## Point defects in crystals that contain indium: computed distance to the site's neighbours, change in volume per atom and substitution energy

For 12 point defects in crystals that contain indium, the distance to the site's neighbours, change in volume per atom and substitution energy given here come from PBE+D3(BJ) calculations run in the unnamed code.

| crystal | crystal structure | defect | mean distance to neighbours (Å) | change in volume (%) | substitution energy (eV) |
|---|---|---|---|---|---|
| Ga3InSe2S2 | P3m1 | Pb-doped, cell of 32 atoms | 2.7037 | 1.337 | 1.569 |
| GaInTeSe | R3m | I-doped, cell of 28 atoms | 2.8467 | 1.064 | 0.622 |
| InTe | P6_3/mmc | Pb-doped, cell of 32 atoms | 3.0035 | 0.635 | 0.868 |
| GaIn3Te2Se2 | P3m1 | Sb-doped, cell of 32 atoms | 2.6673 | 0.529 | 1.141 |
| GaIn2Se3 | P1 | Cd-doped, cell of 36 atoms | 2.6707 | 0.307 | 0.849 |
| Ga2In2Se3S | P3m1 | Cd-doped, cell of 32 atoms | 2.6548 | 0.240 | 0.838 |
| InSb3Te6 | R3m | Cl-doped, cell of 40 atoms | 2.9430 | 0.125 | -0.516 |
| GaIn7TeSe7 | P3m1 | As-doped, cell of 64 atoms | 2.6043 | -0.330 | 1.565 |
| In4TeSeS2 | P3m1 | As-doped, cell of 32 atoms | 2.6093 | -0.740 | 1.493 |
| Ga3InSeS3 | P3m1 | As-doped, cell of 32 atoms | 2.3965 | -0.932 | 1.697 |
| Ga3InSe3S | P3m1 | P-doped, cell of 32 atoms | 2.3311 | -1.421 | 1.421 |
| Ga2In2TeSe3 | Cm | P-doped, +1% biaxial strain in the (100) plane, cell of 32 atoms | 2.4428 | -1.669 | 1.334 |

The distances to the site's neighbours span 2.3311 Å (P-doped Ga3InSe3S) to 3.0035 Å (Pb-doped InTe). Where the change in volume per atom is larger, the distance to the site's neighbours is mostly larger too.

Compare Sb-doped GaIn3Te2Se2 with Cl-doped InSb3Te6: the change in volume per atom is 0.529 % against 0.125 %, while the distance to the site's neighbours is 2.6673 Å against 2.9430 Å, so the distance to the site's neighbours of Sb-doped GaIn3Te2Se2 is smaller despite its larger change in volume per atom. For the 9 crystals that contain gallium, the mean distance to the site's neighbours comes to 2.5909 Å, while the other crystals give 2.8519 Å.

Defect energies are given for neutral defects, with atoms exchanged with the pure elements.